The following table presents calculated values of the band gap and mean nearest-neighbour distance for 13 sheets that contain oxygen. The calculations were performed in VASP 6.6.1 with r2SCAN.

| crystal | form | band gap (eV) | mean nearest-neighbour distance (Å) |
|---|---|---|---|
| SnPbO2 | single layer | 2.95 | 2.25 |
| MgGe3O4 | single layer | 2.62 | 1.99 |
| Ta2MoO8 | single layer | 2.22 | 1.81 |
| BiSbS2O | single layer | 2.05 | 2.33 |
| MoO3 | single layer | 2.03 | 1.76 |
| CdSnO2 | single layer | 1.81 | 2.20 |
| TaVMoO8 | single layer | 1.76 | 1.76 |
| NbGaSe2O2 | single layer | 1.31 | 2.08 |
| TaIBrO | single layer | 1.28 | 2.33 |
| Tl2O | turned 180°, Tl over Tl | 0.91 | 2.54 |
| Al4TeSeSO | single layer | 0.72 | 2.19 |
| CdWMoO6 | single layer | 0.00 | 1.90 |
| NiO | single layer | 0.00 | 1.91 |

Within this table, the mean nearest-neighbour distance and the band gap show no clear relation to each other.